### Overview of volume per atom and density for crystals of space group R-3m that contain oxygen

For 10 crystals of space group R-3m that contain oxygen, the table lists volume per atom and density. These are calculated values, obtained with PET-OMat-S in UPET. The mean atomic mass isn't a calculated result, of course: it follows directly from the formula.

| crystal | volume per atom (Å³) | mean atomic mass (u) | density (g/cm³) |
|---|---|---|---|
| NaScO2 | 12.024 | 25 | 3.451 |
| LiTiO2 | 9.207 | 22 | 3.914 |
| LiCrO2 | 9.188 | 23 | 4.108 |
| NaYO2 | 14.142 | 36 | 4.224 |
| Li3AlNi3O8 | 9.157 | 23 | 4.254 |
| Li2VCo3O8 | 9.446 | 26 | 4.641 |
| Li2NbCo3O8 | 9.927 | 29 | 4.918 |
| Li2TaCo3O8 | 9.890 | 36 | 5.992 |
| NaLuO2 | 13.291 | 57 | 7.182 |
| InHgO2 | 16.635 | 87 | 8.669 |

InHgO2 has the largest volume per atom in the table, at 16.635 Å³, and Li3AlNi3O8 the smallest, at 9.157 Å³. The table suggests that the volume per atom tends to be larger in crystals whose mean atomic mass is higher, at least as a rule. There are exceptions, such as Li2TaCo3O8 compared with NaScO2. The mean atomic mass is higher for Li2TaCo3O8, at 36 u rather than 25 u, and yet the volume per atom is smaller, at 9.890 Å³ rather than 12.024 Å³. The mean volume per atom is 9.469 Å³ for the 6 crystals that contain lithium and 14.023 Å³ for all the others.